For each of 13 crystals of space group R3m, the elastic constant C33 and transverse speed of sound were calculated with PET-MAD-S 1.6 in UPET and entered in the table below.

| crystal | C33 (GPa) | transverse speed of sound (km/s) |
|---|---|---|
| Y2ClF | 83 | 2.546 |
| Al3Ga2As5 | 137 | 3.041 |
| HfTiSiN | 332 | 3.381 |
| In7Sb2As4P | 99 | 2.079 |
| CdHgTeS | 78 | 1.515 |
| HfMoSiC | 333 | 3.143 |
| AlGa4As3N2 | 214 | 3.063 |
| GeTe | 32 | 2.018 |
| Al3Cu3Ag | 174 | 2.694 |
| Ga4SbAs4N | 116 | 2.406 |
| ZrTi2Ta2N5 | 378 | 3.513 |
| Zn5Cd2Se7 | 110 | 2.098 |
| Al4P3N | 223 | 4.513 |

- The highest transverse speed of sound belongs to Al4P3N (4.513 km/s) and the lowest to CdHgTeS (1.515 km/s).
- The elastic constant C33 and the transverse speed of sound broadly go together: crystals whose elastic constant C33 is higher mostly have a higher transverse speed of sound.
- An exception is HfMoSiC: its elastic constant C33 is higher than that of Al4P3N (333 GPa against 223 GPa), yet its transverse speed of sound is lower (3.143 km/s against 4.513 km/s).
- Another exception is found for Zn5Cd2Se7 and Y2ClF. The elastic constant C33 of Zn5Cd2Se7 (110 GPa) is higher than that of Y2ClF (83 GPa), whereas the transverse speed of sound of Zn5Cd2Se7, at 2.098 km/s, is lower than the 2.546 km/s obtained for Y2ClF.
- Dividing the table by whether the crystals contain nitrogen gives a mean transverse speed of sound of 3.375 km/s for the 5 that do and 2.392 km/s for those that do not.